## Calculated maximum gap near the Fermi level and maximum shift of a host atom for point defects in crystals that contain barium

All values in the table come from PBEsol calculations in GPAW, and they cover the maximum gap near the Fermi level and maximum shift of a host atom of 6 point defects in crystals that contain barium.

| crystal | crystal structure | defect | max. gap near the Fermi level (eV) | max. shift of a host atom (Å) |
|---|---|---|---|---|
| BaSrF4 | P4/mmm | Ba-on-Sr antisite, cell of 24 atoms | 6.448 | 0.09 |
| BaHCl | P4/nmm | H interstitial, cell of 25 atoms | 2.490 | 0.23 |
| BaNa2S2 | P-3m1 | Na vacancy, cell of 29 atoms | 2.979 | 0.26 |
| BaI2 | P-62m | Ba vacancy (site 1 of 2), cell of 26 atoms | 2.707 | 0.28 |
| BaSnF4 | – | Sn vacancy, sheet, cell of 23 atoms | 2.366 | 0.50 |
| Ba2ScCuO4 | P4/mmm | Sc interstitial, cell of 33 atoms | 0.761 | 0.86 |

There is a tendency for a larger maximum shift of a host atom to come with a smaller maximum gap near the Fermi level. Compare the Na vacancy in BaNa2S2 with the H interstitial in BaHCl. The maximum shift of a host atom of the Na vacancy in BaNa2S2 is larger (0.26 Å against 0.23 Å), and still its maximum gap near the Fermi level of 2.979 eV is larger than that of the H interstitial in BaHCl, which is 2.490 eV. Looking at maximum gap near the Fermi level, the Ba-on-Sr antisite in BaSrF4 comes out highest at 6.448 eV and the Sc interstitial in Ba2ScCuO4 lowest at 0.761 eV.